### Distance to the site's neighbours and change in volume per atom for point defects in crystals that contain selenium

We calculated the distance to the site's neighbours and change in volume per atom of 14 point defects in crystals that contain selenium. The method was PBE+D3(BJ), and the program was the unnamed code. The results are in the table.

| crystal | crystal structure | defect | mean distance to neighbours (Å) | change in volume (%) |
|---|---|---|---|---|
| TiPtSe4 | P-3m1 | Rh-doped, cell of 36 atoms | 2.4659 | -0.633 |
| Ga2TeSe | P3m1 | 8.33% As | 2.4606 | -0.768 |
| NbWTeSe3 | P3m1 | Sb-doped, cell of 24 atoms | 2.8505 | 0.131 |
| Hf2TiSe6 | P-3m1 | Nb-doped, cell of 36 atoms | 2.6144 | 0.189 |
| ZrHf2Se5S | P3m1 | In-doped, cell of 63 atoms | 2.7617 | -0.215 |
| Hf2Se3S | P3m1 | I-doped, cell of 24 atoms | 2.9403 | 2.902 |
| PtTeSe | P3m1 | 25% P | 2.4559 | -2.621 |
| Pt3Se4S2 | P3m1 | 6.25% Br | 2.6162 | 1.008 |
| GeSeS | P3m1 | 25% P | 2.4085 | -0.583 |
| Ga4TeSe3 | P3m1 | Cl-doped, cell of 32 atoms | 2.5936 | 0.113 |
| Al3Ga5Se8 | P3m1 | 8.33% Cd | 2.6060 | 0.086 |
| GaSe | P6_3/mmc | 6.25% Bi | 2.7164 | 1.525 |
| Al2Ga2Se3S | P3m1 | 12.5% Cl | 2.6270 | 0.312 |
| Ga3InTeSe3 | P3m1 | Br-doped, −0.75% biaxial strain in the (0001) plane, cell of 32 atoms | 2.6584 | -0.588 |

A larger change in volume per atom generally went with a larger distance to the site's neighbours. This was a tendency, not a strict rule. The tendency failed for Nb-doped Hf2TiSe6 and In-doped ZrHf2Se5S. Nb-doped Hf2TiSe6 had a larger change in volume per atom (0.189 % against -0.215 %). But its distance to the site's neighbours of 2.6144 Å was smaller than the 2.7617 Å of In-doped ZrHf2Se5S. Among the crystals that contain hafnium, 3 in all, the distance to the site's neighbours averaged 2.7721 Å. The remaining crystals averaged 2.5872 Å.